Below are 9 boron interstitials with their maximum shift of a host atom and defect formation energy. We computed them with MACE-MPA-0, using MACE.

```
crystal     crystal structure                            defect  max. shift of a host atom (Å)  defect formation energy (eV)
ZrTiN2                   R-3m  B interstitial, cell of 33 atoms                          1.292                          3.55
ZrBe5                  P6/mmm  B interstitial, cell of 55 atoms                          0.778                          1.87
TiNbAl2Ru4               R-3m  B interstitial, cell of 33 atoms                          0.466                          1.81
Au                        fcc  B interstitial, cell of 28 atoms                          0.105                          1.65
Hf2GaSb3                P-4m2  B interstitial, cell of 25 atoms                          0.257                          1.19
Co3W                 P6_3/mmc  B interstitial, cell of 25 atoms                          0.113                          0.83
CoAu3              Cu3Au type  B interstitial, cell of 33 atoms                          0.170                          0.37
TaNbN                    P31m  B interstitial, cell of 28 atoms                          0.125                         -0.03
Ti6NO                   P-31c  B interstitial, cell of 65 atoms                          0.038                         -0.49
```

The defect formation energy and the maximum shift of a host atom mostly go together: a higher defect formation energy usually means a larger maximum shift of a host atom. The B interstitial in Au and the B interstitial in CoAu3 break the trend. With 1.65 eV, the defect formation energy of the B interstitial in Au is higher than the 0.37 eV of the B interstitial in CoAu3. The maximum shift of a host atom of the B interstitial in Au is smaller, though: 0.105 Å against 0.170 Å. The B interstitial in ZrTiN2 has the largest maximum shift of a host atom, at 1.292 Å. The B interstitial in Ti6NO has the smallest maximum shift of a host atom, at 0.038 Å.

We treat the defects as neutral. Atoms are exchanged with the pure elements.